Results for crystals of two elements: minimum direct gaps

For 8 crystals of two elements, we calculated the minimum direct gaps with LC-ωPBE, using VASP. The results are collected in the table below. Before the calculations reported here, each structure was relaxed with HSE06+D3. The mean atomic mass in the table is not a calculated quantity. It follows directly from the chemical formula.

\begin{tabular}{lrrr}
\hline
crystal & structure & mean atomic mass (u) & minimum direct gap (eV) \\
\hline
PbF4 & C2/c & 56.6 & 8.146 \\
SnF4 & C2/c & 38.9 & 10.539 \\
TiS3 & P2\_1/m & 36.0 & 5.864 \\
GeF4 & C2/c & 29.7 & 14.234 \\
SF6 & Im-3m & 20.9 & 15.285 \\
SiF4 & C2/c & 20.8 & 16.167 \\
CF4 & C2/c & 17.6 & 17.732 \\
CO2 & rutile & 14.7 & 14.598 \\
\hline
\end{tabular}

CF4 has the largest minimum direct gap in the table, at 17.732 eV, and TiS3 has the smallest minimum direct gap, at 5.864 eV. Crystals with a larger minimum direct gap tend to have a lower mean atomic mass, though not necessarily without exceptions. One exception is given by SiF4 and CO2: the minimum direct gap is larger for SiF4 (16.167 eV) than for CO2 (14.598 eV), while the mean atomic mass is higher for SiF4 (20.8 u) than for CO2 (14.7 u). The minimum direct gap drops steadily along CF4 17.732 eV, SiF4 16.167 eV, GeF4 14.234 eV, SnF4 10.539 eV, PbF4 8.146 eV, as one element is replaced by the next one down its group.